The table lists the mean nearest-neighbour distance, Poisson's ratio and density of 7 crystals with the rock-salt structure. All values were calculated with TPSS in VASP.

```
crystal  mean nearest-neighbour distance (Å)  Poisson's ratio  density (g/cm³)
KI                                    3.6174            0.264              2.9
SnTe                                  3.1944            0.231              6.3
SnSe                                  3.0177            0.266              6.0
NaBr                                  3.0055            0.242              3.1
NaCl                                  2.8414            0.234              2.1
ZrN                                   2.2959            0.250              7.2
HfN                                   2.2633            0.257             13.8
```

At 0.266, the Poisson's ratio of SnSe is the highest in the set. At 0.231, that of SnTe is the lowest. Knowing the density of a crystal in this table says little about its Poisson's ratio.